**Bulk modulus, Debye temperature and Poisson's ratio computed for a set of crystals that contain vanadium**

For 9 crystals that contain vanadium, the bulk modulus, Debye temperature and Poisson's ratio were calculated with PET-OMat-S using UPET, and the results are given below.

```
crystal,structure,bulk modulus (GPa),elastic Debye temperature (K),Poisson's ratio
VMoN2,R-3m,294.7,539.27,0.3632
LaVMo2,P2/m,86.9,238.86,0.3466
NbVC,P3m1,207.1,476.75,0.3377
Ti2V2SiGe3,Fmm2,133.6,418.34,0.3080
V2CrRh5,Cm,203.9,439.03,0.2861
MgVAs2,P6_3/mmc,74.6,346.54,0.2778
VN,rock salt,283.0,789.10,0.2773
V2Se5,Pbam,47.0,262.66,0.2684
KV2SbO8,R-3,18.5,349.34,0.0401
```

A higher bulk modulus generally went together with a higher Debye temperature. Against this tendency, the Debye temperature of LaVMo2 (238.86 K) was lower than that of KV2SbO8 (349.34 K), even though its bulk modulus was higher (86.9 GPa against 18.5 GPa). Of all entries, the bulk modulus of VMoN2 was highest (294.7 GPa), and that of KV2SbO8 was lowest (18.5 GPa).